Computed ionisation energy and minimum direct gap for films with (110) faces

This section records the ionisation energy and minimum direct gap calculated for 14 films with (110) faces. All values came from HSE06 calculations carried out in the unnamed plane-wave code. The crystal structures had been relaxed with r2SCAN before these calculations were made.

| crystal | crystal structure | film | ionisation energy (eV) | minimum direct gap (eV) |
|---|---|---|---|---|
| ZrTiO4(110) | C2/m | 11.0 Å | 8.1 | 4.94 |
| AlN(110) | zinc blende | 18.6 Å | 6.4 | 4.19 |
| LuVO4(110) | I4_1/amd | 10.0 Å | 8.7 | 4.24 |
| LaNiBi(110) | half-Heusler | 7.0 Å | 3.6 | 0.27 |
| Mg2Ge(110) | antifluorite | 13.5 Å | 4.1 | 0.87 |
| BaSrSi4(110) | C222_1 | 20.0 Å | 3.4 | 0.40 |
| Ti2GaPt2Sb(110) | I-42d | 10.7 Å | 4.3 | 0.30 |
| Hf2InPt2Sb(110) | I-42d | 4.5 Å | 4.1 | 0.32 |
| BeSnSb2(110) | I-42d | 14.9 Å | 4.9 | 0.78 |
| TiNiGe(110) | half-Heusler | 11.9 Å | 4.3 | 0.57 |
| HfO2(110) | P4_2/mnm | 13.8 Å | 8.4 | 5.48 |
| BiAsSe(110) | Pnma | 3.5 Å | 5.4 | 0.87 |
| Na3Bi(110) | Fm-3m | 10.8 Å | 3.3 | 0.22 |
| Li2VO2F(110) | C2/m | 7.9 Å | 3.8 | 1.84 |

The ionisation energy and the minimum direct gap generally rose together: a higher ionisation energy mostly went with a larger minimum direct gap. Compared with Li2VO2F(110), Ti2GaPt2Sb(110) had a higher ionisation energy, 4.3 eV against 3.8 eV, and yet a smaller minimum direct gap, 0.30 eV against 1.84 eV, contrary to the tendency. Splitting the table gave a mean minimum direct gap of 4.12 eV for the 4 crystals that contain oxygen and of 0.88 eV for the others.